Calculated substitution energy, change in volume per atom and distance to the site's neighbours for selenium-doped crystals that contain sulfur

SevenNet-l3i5+D3(BJ) calculations in SevenNet 0.13.0 supply the substitution energy, change in volume per atom and distance to the site's neighbours for the 8 selenium-doped crystals that contain sulfur of this table.

| crystal | crystal structure | defect | substitution energy (eV) | change in volume (%) | mean distance to neighbours (Å) |
|---|---|---|---|---|---|
| Cu3PS4 | Pmn2_1 | Se-doped, cell of 32 atoms | 0.584 | 1.11 | 2.3437 |
| GeS2 | P4_2/nmc | Se-doped, cell of 24 atoms | 2.405 | 0.92 | 2.4065 |
| Li2CdSnS4 | Pmn2_1 | Se-doped, cell of 32 atoms | 0.382 | 0.93 | 2.5392 |
| Mo2TeS3 | P3m1 | Se-doped, cell of 24 atoms | −0.991 | −0.86 | 2.5402 |
| ZrSnS4 | P-3m1 | Se-doped, cell of 36 atoms | 0.291 | 0.73 | 2.6991 |
| Sb4AsPS4 | Cm | Se-doped, cell of 30 atoms | 0.219 | 0.71 | 2.7608 |
| Sb2Te2S | R3m | Se-doped, cell of 35 atoms | 0.058 | 0.69 | 2.8513 |
| Bi4Te3S3 | R3m | Se-doped, cell of 30 atoms | 0.198 | 0.69 | 3.0413 |

Of the crystals listed, Se-doped Cu3PS4 has the largest change in volume per atom, at 1.11 %, and Se-doped Mo2TeS3 the smallest, at −0.86 %. As a rule, the substitution energy is higher where the change in volume per atom is larger, with some exceptions.

Se-doped Cu3PS4 runs against this: its change in volume per atom is larger than that of Se-doped GeS2 (1.11 % against 0.92 %), yet its substitution energy is lower (0.584 eV against 2.405 eV). Crystals that contain tellurium, 3 in number, average 0.17 % in change in volume per atom. The remaining ones average 0.88 %.